# Results for crystals of space group P3m1: elastic constant C44 and elastic constant C13

The table below covers 16 crystals of space group P3m1. Its columns give the elastic constant C44 and elastic constant C13. None of these values was measured. They come from PET-OMat-S calculations in UPET 0.3.1.

```json
[
  {"crystal": "Ge11Pb5", "C44 (GPa)": 19.6, "C13 (GPa)": 23},
  {"crystal": "CoNiPd2", "C44 (GPa)": 46.0, "C13 (GPa)": 114},
  {"crystal": "Mg8Te2Se3S3", "C44 (GPa)": 13.4, "C13 (GPa)": 30},
  {"crystal": "Ni2AgIr3", "C44 (GPa)": 53.5, "C13 (GPa)": 133},
  {"crystal": "MnCuPt", "C44 (GPa)": 49.2, "C13 (GPa)": 102},
  {"crystal": "PdPt2Mo3Si3", "C44 (GPa)": 6.3, "C13 (GPa)": 123},
  {"crystal": "LaScGaN3", "C44 (GPa)": 17.8, "C13 (GPa)": 83},
  {"crystal": "ZnCoO2", "C44 (GPa)": 32.2, "C13 (GPa)": 97},
  {"crystal": "Ti2AlW2C3", "C44 (GPa)": 143.2, "C13 (GPa)": 122},
  {"crystal": "MnFe2Co", "C44 (GPa)": 114.5, "C13 (GPa)": 27},
  {"crystal": "Ti3V5C4", "C44 (GPa)": 10.3, "C13 (GPa)": 104},
  {"crystal": "In2Ni2Au", "C44 (GPa)": 30.4, "C13 (GPa)": 65},
  {"crystal": "Si2Sn", "C44 (GPa)": 35.9, "C13 (GPa)": 28},
  {"crystal": "Al3CoRh4", "C44 (GPa)": 74.7, "C13 (GPa)": 114},
  {"crystal": "Mn2Co5Pt3", "C44 (GPa)": 31.3, "C13 (GPa)": 108},
  {"crystal": "AuSnBi", "C44 (GPa)": 12.9, "C13 (GPa)": 39}
]
```

Ni2AgIr3 has the highest elastic constant C13 in the table, at 133 GPa. Ge11Pb5 has the lowest elastic constant C13, at 23 GPa. There is no clear link between the elastic constant C13 and the elastic constant C44 here. The mean elastic constant C13 is 111 GPa for the 3 crystals that contain platinum. It is 75 GPa for all the others.